This table holds calculated Debye temperature, longitudinal speed of sound, effective hole mass and band gap for 17 crystals of three elements. The method was LDA, run in SIESTA 5.4.2.

| crystal | structure | elastic Debye temperature (K) | longitudinal speed of sound (km/s) | hole mass (mₑ) | band gap (eV) |
|---|---|---|---|---|---|
| MgHg2S3 | P3m1 | 186.23 | 3.749 | 0.143 | 0.3 |
| ZnCd3Se4 | Cm | 196.39 | 3.868 | 0.163 | 0.7 |
| NaLi5Bi2 | P3m1 | 249.26 | 3.398 | 0.219 | 0.5 |
| LiAu3O2 | R-3m | 102.07 | 3.298 | 0.232 | 1.0 |
| Zn2PI | P3m1 | 215.05 | 3.644 | 0.247 | 0.9 |
| CaMgSe2 | P4/mmm | 360.08 | 5.198 | 0.304 | 1.3 |
| AgGaS2 | I-42d | 251.31 | 4.648 | 0.358 | 1.1 |
| Be5SeS4 | I-4m2 | 661.07 | 8.141 | 0.426 | 2.7 |
| Mg3Te2Se | P3m1 | 204.11 | 4.022 | 0.439 | 1.9 |
| NaLi5Sb2 | P3m1 | 331.33 | 4.415 | 0.447 | 0.5 |
| Cu4Br3Cl | P-43m | 169.93 | 3.788 | 0.582 | 1.0 |
| LiTaO2 | P6_3/mmc | 558.62 | 5.896 | 0.617 | 1.9 |
| LiInS2 | P3m1 | 250.49 | 4.191 | 0.739 | 0.6 |
| TiNiGe | half-Heusler | 495.85 | 6.453 | 0.906 | 0.7 |
| LiAuS2 | Pnnm | 196.68 | 3.417 | 1.134 | 0.7 |
| ZrCoAs | half-Heusler | 447.96 | 6.094 | 1.193 | 1.3 |
| ZrGeO4 | Cmmm | 642.26 | 8.012 | 1.628 | 1.2 |

Of all the crystals here, Be5SeS4 has the highest Debye temperature: 661.07 K. At the other end sits LiAu3O2, with 102.07 K. Here longitudinal speed of sound and Debye temperature mostly rise together. A higher longitudinal speed of sound usually comes with a higher Debye temperature. Compare ZnCd3Se4 and NaLi5Bi2. ZnCd3Se4 has the higher longitudinal speed of sound, 3.868 km/s against 3.398 km/s. But its Debye temperature, 196.39 K, is lower than the 249.26 K of NaLi5Bi2.